Calculated densities of states near the Fermi level of crystals that contain platinum

We calculated the densities of states near the Fermi level of 17 crystals that contain platinum with PBE, using GPAW 26.7.0. The results are given in the table. All structures were first relaxed with PBEsol. The mean atomic mass is not a calculated result. It follows from the formula.

| crystal | mean atomic mass (u) | DOS within 0.2 eV of the Fermi level (states/eV per atom) |
|---|---|---|
| Pt4SiGe (P-6m2) | 146.84 | 0.46 |
| GaInPt (half-Heusler) | 126.54 | 0.38 |
| Pt2SiGe (Pmc2_1) | 122.72 | 0.24 |
| CePt2Si2 (P4/nmm) | 117.29 | 1.08 |
| PdPtGe2 (P2_1) | 111.69 | 0.30 |
| Fe2Co3Pt3 (P4mm) | 109.22 | 0.78 |
| CoPt3Si2Ge2 (Pm) | 105.70 | 0.29 |
| Ni2Pt (I4/mmm) | 104.16 | 1.53 |
| Co5Ni2Pt3 (P4/mmm) | 99.73 | 1.28 |
| Cu3Pt (Cu3Au type) | 96.43 | 0.43 |
| NiPtIr2Si4 (Pm) | 93.82 | 0.18 |
| Fe3CoPt (P4mm) | 84.31 | 0.71 |
| Co3Cu4Pt (P3m1) | 78.26 | 0.60 |
| Al3CuPtRh (Pmmm) | 73.75 | 0.36 |
| CoPd2PtSi4 (Pm) | 72.40 | 0.28 |
| Al5NiCuPt2 (P3m1) | 71.92 | 0.50 |
| FePtSi4 (R-3m) | 60.54 | 0.44 |

The highest density of states near the Fermi level in the table is that of Ni2Pt, 1.53 states/eV per atom. The lowest is that of NiPtIr2Si4, 0.18 states/eV per atom. The density of states near the Fermi level and the mean atomic mass show no clear relation in this table. For the 4 crystals that contain nickel, the mean density of states near the Fermi level is 0.87 states/eV per atom, against 0.49 states/eV per atom for the rest.